### Cadmium-doped crystals and their calculated maximum gap near the Fermi level and change in volume per atom

All values of maximum gap near the Fermi level and change in volume per atom in the table refer to 11 cadmium-doped crystals and were computed with the unnamed plane-wave code at the r2SCAN level.

| crystal | crystal structure | defect | max. gap near the Fermi level (eV) | change in volume (%) |
|---|---|---|---|---|
| La2O3 | P-3m1 | Cd-doped, cell of 45 atoms | 4.0 | −0.16 |
| AlIn6As7 | Cm | Cd-doped, cell of 28 atoms | 0.4 | −0.13 |
| ScInCu2O4 | P-3m1 | Cd-doped, −1% biaxial strain in the (0001) plane, cell of 32 atoms | 1.6 | 0.27 |
| Ag3SO4F | P-43m | Cd-doped, cell of 36 atoms | 1.0 | 0.79 |
| Al2GaB2N5 | R3m | Cd-doped, cell of 40 atoms | 2.7 | 1.86 |
| Al2GaN3 | P3m1 | Cd-doped, cell of 48 atoms | 2.7 | 1.90 |
| NbAu3Te4 | P-43m | Cd-doped, cell of 32 atoms | 0.6 | 2.06 |
| CuBSe2 | I-42d | Cd-doped, cell of 40 atoms | 1.7 | 2.09 |
| MgZn3Hg2S6 | Cm | Cd-doped, cell of 24 atoms | 1.4 | 2.24 |
| AlIn3N4 | P-43m | Cd-doped, cell of 32 atoms | 0.5 | 2.83 |
| CuBC4N4 | P-43m | Cd-doped, cell of 40 atoms | 3.0 | 4.06 |

The change in volume per atom does not follow the maximum gap near the Fermi level in any evident way across this set. Averaged over the 3 crystals that contain oxygen, the change in volume per atom is 0.30 %, compared with 2.11 % for the others.